**Listing of maximum atomic orbital moment and maximum atomic spin moment for point defects in crystals that contain lithium**

Runs with PBEsol+SOC in VASP 6.6.1 give the maximum atomic orbital moment and maximum atomic spin moment of 8 point defects in crystals that contain lithium shown below. The geometries are those relaxed beforehand with r2SCAN.

| crystal | crystal structure | defect | max. orbital moment of an atom (μB) | max. spin moment of an atom (μB) |
|---|---|---|---|---|
| Li2O | antifluorite | As-doped, cell of 48 atoms | 0.17 | 0.313 |
| Li3TaO4 | I-43m | Zn-doped, cell of 32 atoms | 0.05 | 0.368 |
| Li3AlGa2O6 | C2/m | Ni-doped, cell of 48 atoms | 0.07 | 0.896 |
| LiNbO3 | R3c | Rh-doped, cell of 40 atoms | 0.21 | 0.940 |
| Li6PBrO5 | F-43m | P vacancy, cell of 51 atoms | 0.02 | 0.982 |
| LiTaO3 | R3c | Co-doped, cell of 40 atoms | 0.11 | 1.124 |
| LiLa2FeO6 | R-3 | Hf-doped, cell of 40 atoms | 0.01 | 2.186 |
| LiO | P6_3/mmc | Fe-doped, cell of 72 atoms | 0.59 | 2.921 |

The maximum atomic spin moment ranges from 0.313 μB for As-doped Li2O to 2.921 μB for Fe-doped LiO. Sorted by maximum atomic orbital moment, the crystals show no clear pattern in maximum atomic spin moment.